The values in the table were obtained from r2SCAN calculations in VASP 6.6.1 and cover the degree of spin polarisation near the Fermi level and net spin moment per atom of 11 crystals that contain titanium. The mean atomic mass was derived from the formula of each crystal rather than calculated.

```
crystal              degree of spin polarisation (%)  mean atomic mass (u)  net moment per atom (μB)
TiVO4 (I-4m2)                                    100                  27.1                     0.167
Sr2TiRuO6 (I4/m)                                 100                  42.0                     0.200
Sr2TiCrO6 (Fm-3m)                                100                  37.1                     0.200
TiAlCo2 (P4/mmm)                                  95                  48.2                     0.254
TiRuO4 (Cmmm)                                     89                  35.5                     0.330
TiCoF6 (Fm-3m)                                   100                  27.6                     0.375
TiN (WC type)                                     40                  30.9                     0.378
SrTiRu2O6 (P4/mmm)                                16                  43.4                     0.397
TiTa2Cr2C5 (I4/mmm)                               59                  57.4                     0.486
Ti3Se4 (C2/m)                                     46                  65.6                     0.518
TiCo4W (F-43m)                                    14                  77.9                     1.113
```

Crystals with a higher degree of spin polarisation near the Fermi level mostly had a smaller net spin moment per atom. Comparing TiCoF6 with TiAlCo2 went against the tendency: the degree of spin polarisation near the Fermi level of TiCoF6 was higher (100 % against 95 %), yet its net spin moment per atom was larger (0.375 μB against 0.254 μB).